Below are densities of states near the Fermi level for 10 crystals that contain ruthenium. These are calculated values, obtained with r2SCAN in VASP. Relaxation of the structures was done earlier with PBE, not with the method used here. Unlike the other columns, the mean atomic mass follows directly from the formula.

| crystal | structure | DOS within 0.2 eV of the Fermi level (states/eV per atom) | mean atomic mass (u) |
|---|---|---|---|
| Sr2HfRuO6 | P4/mmm | 0.179 | 55 |
| Ba2NbRuO6 | P4/mmm | 0.203 | 56 |
| Sr2TiRuO6 | P4/mmm | 0.381 | 42 |
| Co2RuSi6 | Immm | 0.429 | 43 |
| Hf3CoRu2As3 | Amm2 | 0.462 | 113 |
| ZrRuN | Pmn2_1 | 0.492 | 69 |
| HfRuSi2 | Pmma | 0.501 | 84 |
| TiRu2W | Pmma | 0.563 | 108 |
| TiTaRu2 | P4/mmm | 0.749 | 108 |
| Ni2Ru3 | Immm | 1.344 | 84 |

The highest density of states near the Fermi level is found for Ni2Ru3, with 1.344 states/eV per atom. The lowest is found for Sr2HfRuO6, with 0.179 states/eV per atom. Crystals with a higher density of states near the Fermi level mostly have a higher mean atomic mass as well. The tendency does not hold for Ni2Ru3 and Hf3CoRu2As3. Here Ni2Ru3 has the higher density of states near the Fermi level, 1.344 states/eV per atom against 0.462 states/eV per atom, but a lower mean atomic mass, 84 u against 113 u. Sr2TiRuO6 is another exception. It has the higher density of states near the Fermi level (0.381 states/eV per atom against 0.179 states/eV per atom for Sr2HfRuO6), but its mean atomic mass is lower: 42 u against 55 u. Mean density of states near the Fermi level: 0.254 states/eV per atom for the 3 crystals that contain oxygen, 0.649 states/eV per atom for the rest.